## Crystals that contain oxygen: calculated density, band gap and mean nearest-neighbour distance

Here we compare 15 crystals that contain oxygen in terms of their density, band gap and mean nearest-neighbour distance. The values were computed with r2SCAN, using VASP. The mean atomic mass is not a result of the calculations. It follows directly from the chemical formula.

| crystal | structure | mean atomic mass (u) | density (g/cm³) | band gap (eV) | mean nearest-neighbour distance (Å) |
|---|---|---|---|---|---|
| Li5SbO5 | C2/m | 21.5 | 3.7 | 3.91 | 1.96 |
| SiO2 | P4_2/mnm | 20.0 | 4.3 | 6.49 | 1.76 |
| NbSi2GeO8 | Pm | 29.1 | 5.3 | 0.00 | 1.83 |
| ReMo2O9 | P-3m1 | 43.5 | 5.3 | 0.00 | 1.88 |
| BaSr2O3 | P-3m1 | 60.1 | 5.4 | 3.17 | 2.63 |
| SrNbO3 | R-3c | 45.7 | 5.8 | 0.00 | 2.15 |
| Cs2HgO2 | I4/mmm | 99.7 | 5.8 | 2.54 | 2.36 |
| TiSnO3 | Imma | 42.9 | 5.9 | 0.82 | 2.07 |
| LaAgO2 | R-3m | 69.7 | 6.0 | 3.31 | 2.14 |
| SiGe2SnO8 | P2/m | 35.0 | 6.0 | 2.56 | 1.86 |
| LuAlO3 | Cm | 50.0 | 7.0 | 2.85 | 1.92 |
| Ba2HfTiO6 | Pmm2 | 59.7 | 7.2 | 2.74 | 2.14 |
| ZrFePbBiO6 | Imm2 | 65.9 | 7.7 | 1.67 | 2.04 |
| Ti2SnPb3O9 | Pm | 65.3 | 8.3 | 2.57 | 2.03 |
| MnPtO2 | R-3m | 70.5 | 10.1 | 0.00 | 2.00 |

- The density and the mean atomic mass broadly go together: where the density is higher, the mean atomic mass is usually higher as well.
- One exception is Ba2HfTiO6: its density of 7.2 g/cm³ is higher than that of Cs2HgO2 (5.8 g/cm³), but its mean atomic mass, 59.7 u, is lower than the 99.7 u of Cs2HgO2.
- Although the atoms of Cs2HgO2 are heavier, it is the less dense of the two. The reason is that they take up more room: 28.6 Å³ per atom, against 13.7 Å³ for Ba2HfTiO6.
- The same kind of deviation appears for SiGe2SnO8 relative to BaSr2O3. Here SiGe2SnO8 has the higher density, 6.0 g/cm³ against 5.4 g/cm³, and yet a mean atomic mass of 35.0 u, which is lower than the value of 60.1 u for BaSr2O3.
- One might expect the crystal with heavier atoms to be the denser one. For BaSr2O3 and SiGe2SnO8 this is not so, because the volume per atom of BaSr2O3, 18.5 Å³, is enough above that of SiGe2SnO8, 9.6 Å³, to make BaSr2O3 the less dense.
- It is instructive to look at Cs2HgO2 and TiSnO3. Their density hardly differs (5.8 g/cm³, 5.9 g/cm³), but the mean atomic mass of Cs2HgO2 is 99.7 u and that of TiSnO3 is 42.9 u.
- The density is highest for MnPtO2 (10.1 g/cm³) and lowest for Li5SbO5 (3.7 g/cm³).